# Calculated effective hole mass and band gap of crystals that contain bromine

We consider here 9 crystals that contain bromine, whose effective hole mass and band gap were computed with PBEsol in Quantum ESPRESSO and are listed in the table that follows.

```
crystal,structure,hole mass (mₑ),band gap (eV)
CsSnI2Br,Pmmm,0.278,1.35
Cu2AgBr3,I-4m2,0.317,0.30
BaNa4S2Br2,P4/mmm,1.401,2.08
CsBrO3,R3m,1.859,3.87
Li3Ag3I5Br,P3m1,0.696,1.38
CaTlBr3,cubic perovskite,1.611,3.19
RbBr,CsCl type,1.078,4.08
TlGeI2Br,Cm,0.215,0.78
LaYBr6,P-6,0.824,3.11
```

A larger band gap tends to accompany a larger effective hole mass in this table. Compare RbBr with CaTlBr3. With 4.08 eV against 3.19 eV, RbBr has a larger band gap, yet its effective hole mass of 1.078 mₑ is smaller than the 1.611 mₑ of CaTlBr3.

The extremes of band gap are found in RbBr (4.08 eV) and Cu2AgBr3 (0.30 eV). Averaged over the 3 crystals that contain iodine, the band gap is 1.17 eV, compared with 2.77 eV for the others.

Measured band gaps are generally larger than those given by PBEsol.